### Crystals of space group Pm compared by mean nearest-neighbour distance and density

For 11 crystals of space group Pm we computed the mean nearest-neighbour distance and density at the MACE-MPA-0 level in MACE. The results are given in the following table. Unlike the other columns, the mean atomic mass is simply worked out from the formula.

```
crystal        mean nearest-neighbour distance (Å)  mean atomic mass (u)  density (g/cm³)
PdPt2RuSi2Ge2                                 2.45                 99.89           10.684
Zr4HfWN6                                      2.23                 67.61            9.474
Ni2PdRuSi2Ge2                                 2.38                 65.79            7.857
TiTaPd2Si4                                    2.48                 69.25            7.747
CoNiPd2Si4                                    2.33                 55.35            6.902
MgHg3Te4                                      2.86                142.06            6.470
SiGeSn2O8                                     1.92                 38.84            6.039
Al3Ni2Cu                                      2.48                 43.65            5.616
SiGe5SnC5                                     1.95                 47.50            5.431
Zn4Te2SeS                                     2.47                 78.47            5.071
HfTiV2O8                                      1.84                 38.02            3.518
```

The mean nearest-neighbour distance and the mean atomic mass mostly move together here. A crystal with a larger mean nearest-neighbour distance usually also has a higher mean atomic mass. The trend does not hold for Al3Ni2Cu and Zr4HfWN6. The mean nearest-neighbour distance is 2.48 Å for Al3Ni2Cu and 2.23 Å for Zr4HfWN6, while the mean atomic mass is 43.65 u for Al3Ni2Cu, which is lower than the 67.61 u of Zr4HfWN6.

We see this again when comparing TiTaPd2Si4 with PdPt2RuSi2Ge2. The mean nearest-neighbour distance is 2.48 Å for TiTaPd2Si4 and 2.45 Å for PdPt2RuSi2Ge2, and the mean atomic mass is 69.25 u and 99.89 u respectively, so TiTaPd2Si4 combines the larger mean nearest-neighbour distance with the lower mean atomic mass of the two. For the mean nearest-neighbour distance, the range runs from 1.84 Å for HfTiV2O8 up to 2.86 Å for MgHg3Te4.